Below are 11 crystals of three elements with their minimum optical phonon frequency and maximum atomic spin moment. The values were calculated with rVV10, using the unnamed code.

```
crystal,structure,min. optical phonon at Γ (cm⁻¹),max. spin moment of an atom (μB)
TiFeI6,R3,-134.51,3.4
Ag2ReCl6,R-3,17.19,1.7
NbFeS4,P-6m2,19.33,1.6
V3Se2S4,P-3m1,24.31,0.7
Au2ReCl6,R-3,36.50,1.7
Na2ReCl6,R-3,54.50,1.8
Cu2ReCl6,R-3,55.31,1.7
MnPS3,C2/m,56.74,4.3
CrSBr,Pmmn,70.90,2.7
CrPtS4,P2/m,105.75,2.4
NiPS3,C2/m,106.44,1.2
```

Sorting by minimum optical phonon frequency does not sort the maximum atomic spin moment in any recognizable way. The maximum atomic spin moment is largest for MnPS3 (4.3 μB) and smallest for V3Se2S4 (0.7 μB).

The phonon table lists imaginary frequencies as negative values. Any such value shows that the structure is not stable in this form.